**Computed minimum direct gap and Poisson's ratio, crystals that contain aluminium**

Calculations with LDA in CP2K gave the minimum direct gap and Poisson's ratio of the 16 crystals that contain aluminium in this table.

| crystal | structure | minimum direct gap (eV) | Poisson's ratio |
|---|---|---|---|
| Al3GaO6 | R3 | 5.0 | 0.2534 |
| LaAlO3 | cubic perovskite | 3.4 | 0.2173 |
| AlGa2N3 | I-4m2 | 2.6 | 0.2588 |
| AlInO3 | R3c | 2.4 | 0.2566 |
| AlP | wurtzite | 2.4 | 0.2718 |
| Al2AsP | P3m1 | 1.9 | 0.2687 |
| Al3As2P | I-4m2 | 1.8 | 0.2609 |
| Al2GeSe | I-42d | 1.3 | 0.2702 |
| Al2BAs2P | I-4m2 | 1.0 | 0.2438 |
| Al4SbAsP2 | Pmm2 | 0.7 | 0.2618 |
| AlBAsN | P3m1 | 0.6 | 0.2171 |
| AlGaSbAs | R3m | 0.5 | 0.2518 |
| Al2Ga2Sb3As | R3m | 0.4 | 0.2525 |
| AlGa2InSb4 | Pm | 0.3 | 0.2617 |
| Al3P2N | Imm2 | 0.2 | 0.2640 |
| AlIn2As3 | P3m1 | 0.2 | 0.2849 |

Of these, AlIn2As3 has the highest Poisson's ratio (0.2849) and AlBAsN the lowest Poisson's ratio (0.2171). Across this table, Poisson's ratio and minimum direct gap vary without a clear connection. For the 3 crystals that contain oxygen, the mean Poisson's ratio is 0.2424. For the rest it is 0.2591. Al3GaO6 and AlGaSbAs nearly match in Poisson's ratio (0.2534, 0.2518). In minimum direct gap they clearly do not (5.0 eV, 0.5 eV). Calculations of this kind do not show whether all of these crystals can be made, and some exist only on paper.